Table of degree of spin polarisation near the Fermi level and Fermi velocity for crystals of the WC type

For 7 crystals of the WC type I calculated the degree of spin polarisation near the Fermi level and Fermi velocity with LAK, running the calculations in VASP 6.6.1. The results are in the table that follows. Before these calculations, I relaxed the crystal structures with PBE. The column for mean atomic mass needs no calculation. It follows from the formula of each crystal.

| crystal | mean atomic mass (u) | degree of spin polarisation (%) | mean Fermi velocity (×10⁵ m/s) |
|---|---|---|---|
| CoCu | 61.2 | 37.6 | 5.8 |
| CoRh | 80.9 | 50.3 | 4.7 |
| NiPd | 82.6 | 76.4 | 3.0 |
| CoPd | 82.7 | 75.6 | 3.4 |
| NiPt | 126.9 | 65.0 | 3.9 |
| NiAu | 127.8 | 81.4 | 2.4 |
| TbTe | 143.3 | 83.3 | 0.5 |

The degree of spin polarisation near the Fermi level ranges from 37.6 % for CoCu to 83.3 % for TbTe. The order by degree of spin polarisation near the Fermi level is the exact reverse of the order by Fermi velocity here. If I take the 3 crystals that contain cobalt, their degrees of spin polarisation near the Fermi level average 54.5 %. For the rest of the table the average is 76.5 %.